# Distance to the site's neighbours, change in volume per atom and density of states near the Fermi level of point defects in crystals that contain nitrogen

All distance to the site's neighbours, change in volume per atom and density of states near the Fermi level values in the following table come from r2SCAN calculations in VASP. The table covers 14 point defects in crystals that contain nitrogen.

```
crystal     crystal structure                      defect  mean distance to neighbours (Å)  change in volume (%)  DOS within 0.4 eV of the Fermi level (states/eV per atom)
In4SbAs2N                Pmm2                     12.5% C                            2.205                 -3.47                                                      0.138
TaW5N6                   P3m1                     16.7% O                            2.140                 -0.31                                                      0.654
Hf3CN2                   P2/m                       25% O                            2.349                  0.34                                                      0.267
HfTiCN                    R3m  Zr-doped, cell of 28 atoms                            2.275                  0.37                                                      0.284
Hf2TiCN2                P-3m1  Zr-doped, cell of 24 atoms                            2.289                  0.43                                                      0.326
HfNbCN                    R3m                      25% Zr                            2.286                  0.55                                                      0.319
HfN                 rock salt                     3.7% Cd                            2.336                  0.58                                                      0.262
W2MoN3                    R32                      25% Ta                            2.196                  0.95                                                      0.493
HfTa2Nb3N6               Amm2  Zr-doped, cell of 24 atoms                            2.272                  1.00                                                      0.286
Hf2Nb2PC2N             I4/mmm   F-doped, cell of 32 atoms                            2.531                  1.49                                                      0.411
NbN                 NiAs type  Cl-doped, cell of 36 atoms                            2.427                  2.50                                                      0.335
ZrTiCN                   P4mm  Cl-doped, cell of 32 atoms                            2.477                  2.75                                                      0.323
Al3Ga3PN5                P3m1  Pb-doped, cell of 36 atoms                            2.449                  3.95                                                      0.090
WMoN2                    P3m1                     12.5% S                            2.498                  4.97                                                      0.448
```

- Of all entries, WMoN2 with 12.5% S has the largest change in volume per atom, at 4.97 %, and In4SbAs2N with 12.5% C the smallest, at -3.47 %.
- A larger change in volume per atom tends to come with a larger distance to the site's neighbours here, although the pattern is not strict.
- Among the exceptions I count W2MoN3 with 25% Ta and Hf3CN2 with 25% O. Here the crystal with the larger change in volume per atom, W2MoN3 with 25% Ta (0.95 % against 0.34 %), has the smaller distance to the site's neighbours (2.196 Å against 2.349 Å).